For 6 crystals that contain niobium I calculated the Young's modulus, Poisson's ratio, density and maximum zone-centre phonon frequency without LO shift with LDA, using Quantum ESPRESSO 7.5, and the following table sets out the results.

```json
[
  {"crystal": "NbN (I4_1md)", "Young's modulus (GPa)": 623.91, "Poisson's ratio": 0.21, "density (g/cm³)": 8.463, "max. phonon at Γ, no LO shift (cm⁻¹)": 596.2},
  {"crystal": "NbP (I4_1md)", "Young's modulus (GPa)": 290.02, "Poisson's ratio": 0.27, "density (g/cm³)": 6.717, "max. phonon at Γ, no LO shift (cm⁻¹)": 396.0},
  {"crystal": "NbAlO4 (C2/c)", "Young's modulus (GPa)": 289.11, "Poisson's ratio": 0.31, "density (g/cm³)": 5.545, "max. phonon at Γ, no LO shift (cm⁻¹)": 799.3},
  {"crystal": "Ba2TiNbO6 (Fm-3m)", "Young's modulus (GPa)": 287.21, "Poisson's ratio": 0.26, "density (g/cm³)": 6.645, "max. phonon at Γ, no LO shift (cm⁻¹)": 741.6},
  {"crystal": "NbAs (I4_1md)", "Young's modulus (GPa)": 243.55, "Poisson's ratio": 0.28, "density (g/cm³)": 8.245, "max. phonon at Γ, no LO shift (cm⁻¹)": 269.6},
  {"crystal": "ZrNbO4 (P-4m2)", "Young's modulus (GPa)": 230.32, "Poisson's ratio": 0.33, "density (g/cm³)": 6.606, "max. phonon at Γ, no LO shift (cm⁻¹)": 660.7}
]
```

The Poisson's ratio ranges from 0.21 for NbN up to 0.33 for ZrNbO4. If I compare two crystals from the table, the one with the higher Poisson's ratio more often than not has the lower density.

Compare NbAs and Ba2TiNbO6. The Poisson's ratio is 0.28 for NbAs and 0.26 for Ba2TiNbO6, the density 8.245 g/cm³ and 6.645 g/cm³. Here the crystal with the higher Poisson's ratio has the higher density, contrary to the trend. If I average the Poisson's ratio over the 3 crystals that contain oxygen, I get 0.30. For the rest the mean is 0.25. Down the group, the Poisson's ratio goes up without a break: NbN 0.21, NbP 0.27, NbAs 0.28.